### Crystals that contain arsenic and their maximum atomic spin moment and volume per atom

The table that follows gathers 12 crystals that contain arsenic together with their maximum atomic spin moment and volume per atom. The values are not measured but calculated, with PBE as implemented in VASP 6.6.1. The mean atomic mass is derived from the formula of each crystal and not from the calculations.

```
crystal              max. spin moment of an atom (μB)  mean atomic mass (u)  volume per atom (Å³)
V2AsP7 (Cc)                                       1.0                 39.36                  16.4
CrFeAs2P6 (C2/c)                                  1.7                 44.35                  16.2
V3Co3AsP (C2)                                     0.2                 54.44                  12.3
V9Co2As4 (P4/mbm)                                 0.0                 58.40                  13.7
Fe8Ni4As5 (I4/m)                                  1.9                 62.13                  12.5
SrCo6As4 (P-6m2)                                  0.1                 67.36                  13.8
Mn3NiAs8 (P2/m)                                   1.1                 68.57                  15.9
Zr2MnAs2 (P6_3/mmc)                               1.0                 77.45                  17.7
La6Co6As17 (I-43m)                                0.0                 84.85                  20.8
Zr10NiSnAs4 (I422)                                0.0                 86.83                  19.7
EuPd2AsP (P4mm)                                   6.5                 94.14                  18.7
ErAs (zinc blende)                                2.7                121.09                  34.0
```

I have looked for a pattern linking mean atomic mass and maximum atomic spin moment in these data and found none that is clear. The 4 crystals that contain cobalt have a mean maximum atomic spin moment of 0.1 μB, the others one of 2.0 μB. I should add that these calculations say nothing about whether each of these crystals can actually be made. Some are known only from calculations.